This table gives calculated values of the lattice parameter c and volume per atom for 6 crystals of the NiAs type that contain selenium, with every calculation done in VASP 6.6.1 at the rev-vdW-DF2 level.

| crystal | c (Å) | volume per atom (Å³) |
|---|---|---|
| PbSe | 7.58 | 29.7 |
| SnSe | 7.53 | 27.7 |
| CdSe | 6.67 | 23.5 |
| GeSe | 6.95 | 22.9 |
| GaSe | 6.75 | 21.2 |
| ScSe | 6.63 | 20.4 |

There is a tendency in the table for a larger volume per atom to go together with a larger lattice parameter c, even if not every crystal fits it. Not all crystals fit this pattern, as the case of CdSe and GeSe shows: the volume per atom of CdSe is larger (23.5 Å³ against 22.9 Å³), while its lattice parameter c is smaller (6.67 Å against 6.95 Å). Moving down the group in GeSe 22.9 Å³, SnSe 27.7 Å³, PbSe 29.7 Å³, where only one element is varied, the volume per atom becomes larger with each step.